### Films that contain zinc: band gap, surface energy and ionisation energy

Here are band gap, surface energy and ionisation energy of 15 films that contain zinc. Every number comes from a PBEsol calculation in GPAW 26.7.0.

| crystal | crystal structure | film | band gap (eV) | surface energy (J/m²) | ionisation energy (eV) |
|---|---|---|---|---|---|
| ZnF2(110) | rutile | 13.3 Å | 2.97 | 0.46 | 8.2 |
| CaZnF4(001) | I4_1/a | 5.5 Å | 5.11 | 0.47 | 8.2 |
| ZnSb2O6(100) | P4_2/mnm | 7.0 Å | 1.61 | 1.19 | 8.1 |
| NaZnF3(001) | Pnma | 5.4 Å | 3.88 | 0.47 | 7.1 |
| MgZn2O3(100) | Cmc2_1 | 9.7 Å | 1.89 | 1.09 | 6.4 |
| Zn2SeS(100) | Pmn2_1 | 5.8 Å | 2.53 | 0.44 | 6.1 |
| MgZnSe2(10-10) | P6_3mc | 7.1 Å | 1.58 | 0.50 | 5.9 |
| ZnCdO2(100) | Pmn2_1 | 8.5 Å | 0.74 | 0.85 | 5.8 |
| ZnBe2CdTe3Se(010) | Cm | 6.2 Å | 1.53 | 0.40 | 5.6 |
| ZnTe(10-10) | P6_3mc | 3.7 Å | 1.96 | 0.28 | 5.4 |
| MgZnCdTe3(10-10) | P6_3mc | 7.7 Å | 1.66 | 0.27 | 5.4 |
| ZnCdTe2(11-20) | R3m | 8.8 Å | 1.62 | 0.27 | 5.3 |
| Zn2HgTe2Se(100) | Imm2 | 6.4 Å | 1.26 | 0.30 | 5.2 |
| ZnS(10-10) | P6_3mc | 7.7 Å | 0.97 | 0.87 | 5.1 |
| BaZnAsF(100) | P4/nmm | 4.2 Å | 1.05 | 0.63 | 4.0 |

There is a positive tendency between ionisation energy and band gap. Where the ionisation energy is higher, the band gap is mostly larger too. Compare ZnSb2O6(100) with ZnTe(10-10): ionisation energy 8.1 eV against 5.4 eV, so ZnSb2O6(100) has the higher ionisation energy. Its band gap, 1.61 eV, is still smaller than the 1.96 eV of ZnTe(10-10). The 4 crystals that contain fluorine have a mean band gap of 3.25 eV, the rest a mean of 1.58 eV. Of all entries, CaZnF4(001) has the largest band gap, at 5.11 eV. ZnCdO2(100) has the smallest, at 0.74 eV.